We calculated the maximum gap near the Fermi level and defect formation energy of 12 point defects in crystals that contain zinc with PBEsol, running the calculations in the unnamed plane-wave code. The table gathers the results.

| crystal | crystal structure | defect | max. gap near the Fermi level (eV) | defect formation energy (eV) |
|---|---|---|---|---|
| MgZnO2 | R-3m | Mg-on-Zn antisite, cell of 52 atoms | 2.68 | -2.8 |
| Zn2SeS | P3m1 | Se-on-S antisite (site 2 of 3), cell of 48 atoms | 1.45 | 0.3 |
| Zn5Cd5Te8S2 | Cm | Zn interstitial, cell of 41 atoms | 0.68 | 1.2 |
| Zn3HgS4 | P-4m2 | Hg-on-Zn antisite (site 1 of 2), +1.2% biaxial strain in the (001) plane, cell of 32 atoms | 0.97 | 1.3 |
| Ba2ZnAsN | P2_1/m | As interstitial, cell of 31 atoms | 0.63 | 1.4 |
| ZnTe | zinc blende | H interstitial, cell of 33 atoms | 1.37 | 2.0 |
| ZnS | P6_3mc | S vacancy (site 2 of 2), cell of 31 atoms | 1.52 | 2.1 |
| MgZn4Te5 | R3m | Te vacancy (site 3 of 5), cell of 29 atoms | 1.25 | 2.8 |
| ZnBe2Cd3Te6 | P1 | Te vacancy (site 4 of 6), cell of 35 atoms | 1.53 | 2.9 |
| MgZnSn2O6 | R3 | Zn interstitial, cell of 41 atoms | 1.19 | 3.0 |
| Zn3AlInO6 | R3m | O vacancy (site 3 of 6), cell of 32 atoms | 0.65 | 4.4 |
| Zn2SiO4 | I-42d | Si vacancy, cell of 27 atoms | 2.05 | 14.7 |

For maximum gap near the Fermi level, the table runs from 0.63 eV for the As interstitial in Ba2ZnAsN up to 2.68 eV for the Mg-on-Zn antisite in MgZnO2. Knowing the maximum gap near the Fermi level of a crystal in this table tells you little about its defect formation energy.